Lead-doped crystals: distance to the site's neighbours and substitution energy

For 9 lead-doped crystals, the table gives the distance to the site's neighbours and substitution energy that PBEsol calculations in the unnamed code yield.

| crystal | crystal structure | defect | mean distance to neighbours (Å) | substitution energy (eV) |
|---|---|---|---|---|
| InBi2SbTe4S2 | – | Pb-doped, sheet, cell of 20 atoms | 3.060 | 0.5 |
| InCuTe2 | I-42d | Pb-doped, cell of 32 atoms | 3.014 | 0.7 |
| SrYCuSe3 | Cmcm | Pb-doped, cell of 36 atoms | 2.844 | 2.8 |
| Zr5Ga3O | P6_3/mcm | Pb-doped, cell of 36 atoms | 2.830 | 2.2 |
| InNi3Sn2 | P6/mmm | Pb-doped, cell of 36 atoms | 2.652 | 0.7 |
| TaAlCo2 | Heusler | Pb-doped, cell of 32 atoms | 2.651 | 2.9 |
| Ba3MoO6 | C2/m | Pb-doped, cell of 40 atoms | 2.497 | 3.4 |
| CaF2 | fluorite | Pb-doped, cell of 48 atoms | 2.486 | 5.1 |
| Zn3Al2SnO8 | Cm | Pb-doped, cell of 28 atoms | 2.187 | 6.9 |

The substitution energy and the distance to the site's neighbours tend to move in opposite directions: a higher substitution energy usually comes with a smaller distance to the site's neighbours. Pb-doped SrYCuSe3 runs against this tendency: its substitution energy is higher than that of Pb-doped InNi3Sn2 (2.8 eV against 0.7 eV), yet its distance to the site's neighbours is larger (2.844 Å against 2.652 Å). Of all entries, Pb-doped InBi2SbTe4S2 has the largest distance to the site's neighbours, at 3.060 Å, and Pb-doped Zn3Al2SnO8 the smallest distance to the site's neighbours, at 2.187 Å. The calculations treat the defects as neutral and take the pure elements as the source and sink of exchanged atoms.